This table collects the calculated maximum atomic spin moment and mean nearest-neighbour distance of 14 crystals of space group Pmm2. VASP serves for all calculations, which use PBEsol.

```
crystal       max. spin moment of an atom (μB)  mean nearest-neighbour distance (Å)
Sc2TiNbAg4                               0.639                               2.8535
NbMnNiIr                                 2.660                               2.5769
MnFeNi3Pd3                               3.596                               2.5636
InNi3Au3Sn                               0.303                               2.5253
MnFe3CoNiPt2                             3.244                               2.5252
CoNi2Pt                                  1.860                               2.4950
FeCoNiPd                                 2.716                               2.4817
Fe2CoNi4Pt                               2.876                               2.4682
MnCo2Ni4Pd                               2.627                               2.4671
Co3Ni2Cu3                                1.597                               2.4478
Mn2Co3Ni3                                2.431                               2.4243
MnCoAs                                   2.699                               2.3353
Co7PtSi4                                 0.269                               2.3006
TiFeSb2O6                                3.489                               1.9228
```

Of all entries, MnFeNi3Pd3 shows the largest maximum atomic spin moment, at 3.596 μB, while Co7PtSi4 shows the smallest maximum atomic spin moment, at 0.269 μB. Across the table, the maximum atomic spin moment gives no clear indication of the mean nearest-neighbour distance. The 5 crystals that contain iron have a mean maximum atomic spin moment of 3.184 μB, and the remaining ones a mean maximum atomic spin moment of 1.676 μB.